### Computed density of states near the Fermi level and maximum atomic spin moment for crystals of three elements

The table lists the density of states near the Fermi level and maximum atomic spin moment of 8 crystals of three elements, calculated with LDA (VWN) in FLEUR. The crystal structures had been relaxed beforehand with PBEsol. Only the mean atomic mass is taken directly from the formula.

| crystal | mean atomic mass (u) | DOS within 0.2 eV of the Fermi level (states/eV per atom) | max. spin moment of an atom (μB) |
|---|---|---|---|
| TiCoGe (P-62m) | 60 | 0.834 | 0.000 |
| NiAgIr6 (P-6m2) | 165 | 1.961 | 0.002 |
| Co6NiAg (P-6m2) | 65 | 0.880 | 1.701 |
| Co5CuPt2 (P3m1) | 94 | 0.891 | 1.843 |
| MnAg2N2 (P-3m1) | 60 | 0.449 | 2.261 |
| Mn2Co3Au3 (P-4m2) | 110 | 0.877 | 3.576 |
| Mn2Au3Rh3 (P-4m2) | 126 | 1.037 | 3.688 |
| SmCdPd (P-62m) | 123 | 5.066 | 5.609 |

The density of states near the Fermi level of SmCdPd, 5.066 states/eV per atom, is the highest in the table, and that of MnAg2N2, 0.449 states/eV per atom, is the lowest. As a tendency, crystals whose density of states near the Fermi level is higher also have a higher mean atomic mass.

The tendency does not hold for Co6NiAg and Mn2Co3Au3: the density of states near the Fermi level of Co6NiAg is higher (0.880 states/eV per atom against 0.877 states/eV per atom), but its mean atomic mass, 65 u, is lower than that of Mn2Co3Au3, 110 u. Nearly equal in density of states near the Fermi level (0.880 states/eV per atom and 0.877 states/eV per atom), Co6NiAg and Mn2Co3Au3 differ clearly in mean atomic mass (65 u and 110 u).